For this report, the outward shift of the neighbours and maximum shift of a host atom of 15 point defects in crystals that contain lithium were calculated with PBE using VASP, and the results are collected in the following table.

| crystal | crystal structure | defect | mean outward shift of neighbours (Å) | max. shift of a host atom (Å) |
|---|---|---|---|---|
| CsLiH4SO5 | Cm | O vacancy (site 1 of 4), cell of 23 atoms | -0.610 | 0.7 |
| LiAl5S8 | F-43m | S vacancy (next to 3 Al and 1 Li), cell of 27 atoms | -0.255 | 0.6 |
| LiB2C4 | Cmmm | C-on-B antisite, cell of 28 atoms | -0.072 | 0.1 |
| LiHO | – | Li vacancy, sheet, cell of 23 atoms | -0.047 | 1.3 |
| NaLiPt4 | F-43m | Pt-on-Li antisite, cell of 24 atoms | -0.019 | 0.0 |
| LiCrO2 | C2/m | Cr-on-Li antisite, cell of 32 atoms | -0.004 | 0.1 |
| CaLiMg2 | P4/mmm | Li-on-Mg antisite, cell of 32 atoms | 0.004 | 0.0 |
| LiAl2Ni | Heusler | Ni vacancy, cell of 31 atoms | 0.013 | 0.0 |
| LiNbS2 | P6_3/mmc | Li-on-Nb antisite, cell of 32 atoms | 0.014 | 0.1 |
| LiInTe2 | I-42d | Te vacancy, cell of 31 atoms | 0.026 | 0.8 |
| NaLiTaNbO6 | C2 | O vacancy (site 3 of 3), cell of 29 atoms | 0.088 | 0.2 |
| LiTaO3 | Cmcm | Li vacancy, cell of 29 atoms | 0.172 | 0.3 |
| NaLiTa2O6 | R3 | Ta vacancy (site 1 of 2), cell of 39 atoms | 0.218 | 0.6 |
| Na2Li4CdCl8 | I4/mmm | Cl-on-Li antisite, cell of 30 atoms | 0.231 | 0.7 |
| KLiHfN2 | P-4m2 | Hf vacancy, cell of 29 atoms | 0.398 | 0.8 |

Of all the crystals in the table, the Hf vacancy in KLiHfN2 has the largest outward shift of the neighbours at 0.398 Å, while the O vacancy in CsLiH4SO5 has the smallest outward shift of the neighbours at -0.610 Å. For these crystals, the maximum shift of a host atom and the outward shift of the neighbours vary without any clear connection to each other. The 3 crystals that contain sulfur have a mean outward shift of the neighbours of -0.284 Å, compared with 0.084 Å for the rest.